Maximum atomic spin moment and density of states near the Fermi level of point defects in crystals that contain selenium

Take 9 point defects in crystals that contain selenium. Their maximum atomic spin moment and density of states near the Fermi level were worked out with LDA in VASP, and that is what the table shows. The starting point is a set of structures relaxed with PBE+D3(BJ), a different method from the one behind these results.

```
crystal,crystal structure,defect,max. spin moment of an atom (μB),DOS within 0.4 eV of the Fermi level (states/eV per atom)
VMoSe2S2,P-6m2,"H interstitial, cell of 25 atoms",0.00,0.3
VWSeS3,P3m1,"Te-doped, cell of 24 atoms",0.48,0.4
VMoSeS3,P3m1,8.33% P,0.26,0.4
Nb2W2Se3S5,P3m1,25% V,0.55,0.5
V2Mo2Se3S5,P3m1,16.7% As,0.39,0.5
VSbSe4,P-6m2,"W-doped, cell of 24 atoms",0.10,0.6
TaVSe4,P-6m2,"Ta vacancy, cell of 23 atoms",0.59,0.6
NbVSe4,P-6m2,"Nb vacancy, cell of 23 atoms",0.55,0.6
V2SeS3,P3m1,8.33% Br,0.00,0.7
```

As far as this table goes, the density of states near the Fermi level and the maximum atomic spin moment have no clear connection.